For 7 single layers I have computed the mean nearest-neighbour distance, work function and density of states near the Fermi level with WC, using SIESTA 5.4.2. The results are collected in the table below.

```
crystal   mean nearest-neighbour distance (Å)  work function (eV)  DOS within 0.2 eV of the Fermi level (states/eV per atom)
YF                                      2.355               3.078                                                        1.8
NiBi2Te4                                2.895               4.402                                                        0.8
YCl                                     2.745               4.557                                                        1.6
FeI2                                    2.795               4.803                                                        1.0
FeBr2                                   2.589               5.062                                                        0.9
ZrSnTe4                                 2.908               5.270                                                        0.3
FeCl2                                   2.439               5.382                                                        0.7
```

On the whole, crystals with a larger work function have a lower density of states near the Fermi level, although there are exceptions. A counterexample: FeI2 (work function 4.803 eV, density of states near the Fermi level 1.0 states/eV per atom) and NiBi2Te4 (work function 4.402 eV, density of states near the Fermi level 0.8 states/eV per atom). The work function of FeI2 is larger, yet its density of states near the Fermi level is higher.